Listed below are the density of states near the Fermi level and work function of 8 films with (111) faces, each of them calculated at the r2SCAN level with VASP. The geometries were not relaxed anew here, but taken from an earlier relaxation with PBEsol.

```
crystal     crystal structure    film  DOS within 0.2 eV of the Fermi level (states/eV per atom)  work function (eV)
Pd(111)                   fcc   6.7 Å                                                        2.2                 5.2
W(111)                  Pm-3n   4.0 Å                                                        1.4                 4.6
Ta3Cu(111)         Cu3Au type   9.3 Å                                                        1.1                 4.7
TaRu3(111)         Cu3Au type   4.5 Å                                                        1.1                 4.7
ScIr3(111)         Cu3Au type  11.2 Å                                                        0.9                 4.5
Mg3Sc(111)         Cu3Au type   7.8 Å                                                        0.8                 3.7
Al3Co(111)         Cu3Au type  13.0 Å                                                        0.4                 4.4
HfAl3(111)         Cu3Au type  11.7 Å                                                        0.3                 4.4
```

Of all the crystals listed, Pd(111) shows the highest density of states near the Fermi level (2.2 states/eV per atom), while the lowest density of states near the Fermi level belongs to HfAl3(111) (0.3 states/eV per atom). Looking across the table, the work function is mostly larger where the density of states near the Fermi level is higher, even if this does not hold for every pair of crystals. An exception can be seen in W(111) compared with Ta3Cu(111), since W(111) has a higher density of states near the Fermi level (1.4 states/eV per atom as opposed to 1.1 states/eV per atom) but a smaller work function (4.6 eV as opposed to 4.7 eV).